# Computed values for elemental crystals: Poisson's ratio, bulk modulus and longitudinal speed of sound

For 9 elemental crystals, we collect here the Poisson's ratio, bulk modulus and longitudinal speed of sound as calculated with MACE-MPA-0 using MACE 0.3.16.

```
crystal	structure	Poisson's ratio	bulk modulus (GPa)	longitudinal speed of sound (km/s)
Ru	hcp	0.25	355.2	7.3
Si	Cmcm	0.26	72.5	7.7
Sb	Pm-3m	0.28	46.5	3.4
Rh	fcc	0.29	297.6	6.4
Si	I4_1/amd	0.30	100.3	7.2
W	bcc	0.32	368.0	5.5
Ag	fcc	0.36	82.5	3.4
Sn	diamond	0.37	36.2	3.0
Pt	fcc	0.41	250.2	3.9
```

Of all entries, Pt shows the highest Poisson's ratio, 0.41, and Ru the lowest, 0.25. In this set the longitudinal speed of sound and the Poisson's ratio pull in opposite directions: where the longitudinal speed of sound is higher, the Poisson's ratio is mostly lower. Still, there are departures from the trend, such as W and Sb. Here W has the higher longitudinal speed of sound, at 5.5 km/s against 3.4 km/s, while its Poisson's ratio is higher, at 0.32 against 0.28.